Computed values of minimum optical phonon frequency, maximum zone-centre phonon frequency without LO shift and density for crystals that contain ruthenium

In the table that follows, 15 crystals that contain ruthenium are listed together with their minimum optical phonon frequency, maximum zone-centre phonon frequency without LO shift and density, as calculated with PET-MAD-S 1.6 in UPET 0.3.1.

| crystal | structure | min. optical phonon at Γ (cm⁻¹) | max. phonon at Γ, no LO shift (cm⁻¹) | density (g/cm³) |
|---|---|---|---|---|
| NbRuN2 | P4/mmm | −218.29 | 419.79 | 9.0 |
| Hf4RuN5 | I4/mmm | −180.15 | 634.58 | 12.9 |
| RuWN2 | P3m1 | −96.26 | 669.91 | 12.8 |
| TiAl6Ru3 | Amm2 | −86.31 | 423.69 | 6.0 |
| Nb2RuWN3 | Imm2 | −71.66 | 594.71 | 10.7 |
| TiRuMo2N2 | Imm2 | −46.63 | 513.25 | 8.7 |
| AlRuWC | P-6m2 | 42.38 | 654.41 | 11.0 |
| Hf3Ru3As2P | P-6 | 54.99 | 343.71 | 12.0 |
| TaVRu2 | P4/mmm | 80.25 | 287.20 | 12.3 |
| Ta3NbRu4 | I4/mmm | 85.03 | 212.15 | 13.6 |
| Ti3Ru2W | P4/mmm | 93.75 | 345.20 | 9.8 |
| Ru2Mo2P3C | P3m1 | 96.38 | 446.48 | 7.9 |
| TiGaAgRu | I-4m2 | 131.30 | 268.39 | 9.0 |
| Ti2RuMo | P4/mmm | 143.61 | 322.59 | 8.0 |
| ZrRuTe | half-Heusler | 180.14 | 210.68 | 8.5 |

- The maximum zone-centre phonon frequency without LO shift tends to be lower where the minimum optical phonon frequency is higher.
- The tendency does not hold for AlRuWC and NbRuN2. Here AlRuWC has the higher minimum optical phonon frequency (42.38 cm⁻¹, against −218.29 cm⁻¹ for NbRuN2), but its maximum zone-centre phonon frequency without LO shift, 654.41 cm⁻¹, is higher than the 419.79 cm⁻¹ found for NbRuN2.
- Another deviation is observed for Ru2Mo2P3C and Hf3Ru3As2P. Of the two, the higher minimum optical phonon frequency belongs to Ru2Mo2P3C, at 96.38 cm⁻¹ against 54.99 cm⁻¹, whereas the maximum zone-centre phonon frequency without LO shift of Ru2Mo2P3C is higher, at 446.48 cm⁻¹ against 343.71 cm⁻¹.
- The highest minimum optical phonon frequency in the table is found for ZrRuTe (180.14 cm⁻¹), and the lowest minimum optical phonon frequency for NbRuN2 (−218.29 cm⁻¹).
- The mean minimum optical phonon frequency is −122.60 cm⁻¹ among the 5 crystals that contain nitrogen and 82.15 cm⁻¹ among the remaining ones.

Where a phonon frequency appears as negative in the table, an imaginary frequency is meant, and the structure is thereby shown not to be stable in this form. The calculations do not establish that every one of these crystals can be made, and a number of them exist only on paper.